**Calculated lattice parameter a, degree of spin polarisation near the Fermi level, net spin moment per atom and density of states near the Fermi level of crystals of space group I4/mmm that contain oxygen**

This exercise uses 10 crystals of space group I4/mmm that contain oxygen. Their lattice parameter a, degree of spin polarisation near the Fermi level, net spin moment per atom and density of states near the Fermi level come from calculations with PBEsol in the unnamed code.

<table>
<tr><th>crystal</th><th>a (Å)</th><th>degree of spin polarisation (%)</th><th>net moment per atom (μB)</th><th>DOS within 0.2 eV of the Fermi level (states/eV per atom)</th></tr>
<tr><td>Sr2Fe2Se2OF2</td><td>4.0125</td><td>30.6</td><td>0.86</td><td>0.49</td></tr>
<tr><td>Sr2RhO4</td><td>3.8681</td><td>28.0</td><td>0.13</td><td>0.48</td></tr>
<tr><td>Ba2CoAg2Se2O2</td><td>4.0293</td><td>77.8</td><td>0.26</td><td>0.42</td></tr>
<tr><td>Ba2Fe2Se2Cl2O</td><td>4.3010</td><td>69.3</td><td>0.89</td><td>0.41</td></tr>
<tr><td>Ba2Fe2H2Se2O</td><td>4.1030</td><td>54.8</td><td>0.87</td><td>0.41</td></tr>
<tr><td>Ba2Fe2Se2OF2</td><td>4.1090</td><td>55.3</td><td>0.88</td><td>0.40</td></tr>
<tr><td>La2CoO4</td><td>3.7659</td><td>66.9</td><td>0.22</td><td>0.38</td></tr>
<tr><td>Sr2CrO4</td><td>3.7515</td><td>89.8</td><td>0.28</td><td>0.37</td></tr>
<tr><td>Sr2VO4</td><td>3.7771</td><td>81.8</td><td>0.12</td><td>0.32</td></tr>
<tr><td>Ca2VO4</td><td>3.7041</td><td>81.4</td><td>0.11</td><td>0.32</td></tr>
</table>

Take the 5 crystals that contain selenium. Their density of states near the Fermi level is 0.43 states/eV per atom on average. The remaining crystals average 0.37 states/eV per atom. Sort the crystals by degree of spin polarisation near the Fermi level. The density of states near the Fermi level then mostly falls. So a higher degree of spin polarisation near the Fermi level tends to mean a lower density of states near the Fermi level. Not every pair follows the trend. Take Ba2CoAg2Se2O2 and Ba2Fe2Se2OF2, with a degree of spin polarisation near the Fermi level of 77.8 % and 55.3 %. The density of states near the Fermi level values are 0.42 states/eV per atom and 0.40 states/eV per atom. So the density of states near the Fermi level of Ba2CoAg2Se2O2 is higher, against the trend.